**Results for films that contain phosphorus: ionisation energy, electron affinity and minimum direct gap**

This entry gives the calculated ionisation energy, electron affinity and minimum direct gap for 14 films that contain phosphorus, obtained with PBEsol in VASP.

```
crystal           crystal structure                    film  ionisation energy (eV)  electron affinity (eV)  minimum direct gap (eV)
Ga2PN(100)                   Pmn2_1                   3.5 Å                   5.657                     3.0                      2.7
Al3GaInP5(11-20)                R3m                   3.9 Å                   5.827                     3.8                      2.1
Ga2In2As3P(010)                  Cm                   4.1 Å                   5.281                     3.7                      1.8
In4CdP4Se(11-20)                R3m                   4.2 Å                   5.417                     3.7                      1.8
Al2InP3(010)                   Imm2                  17.8 Å                   5.504                     4.6                      1.6
Al3Ga2P5(010)                    Cm                   7.7 Å                   5.614                     4.4                      1.5
AlGa5P6(010)                     Cm                  17.3 Å                   5.373                     4.4                      1.5
AlGa2As2P(010)                 Imm2                   7.9 Å                   5.188                     4.2                      1.4
AlGaPN(11-20)                  P3m1                   8.6 Å                   4.989                     3.9                      1.1
Ga2AsP(100)                   P-4m2                  13.7 Å                   5.024                     4.3                      1.0
In4BiSbP2(11-20)                  –  9 Å, Bi at the surface                   4.599                     3.7                      0.9
Ga4AsPN2(11-20)                   –   7 Å, P at the surface                   5.112                     4.5                      0.7
AlGa4P5(11-20)                  R3m                   5.8 Å                   5.458                     5.1                      0.5
Al5InP6(010)                     Cm                   5.9 Å                   5.652                     5.2                      0.5
```

The minimum direct gap and the electron affinity mostly run in opposite directions: a larger minimum direct gap usually comes with a smaller electron affinity. Against the trend, the electron affinity of Al2InP3(010) is larger than that of In4BiSbP2(11-20), 4.6 eV against 3.7 eV, although its minimum direct gap is larger, 1.6 eV against 0.9 eV.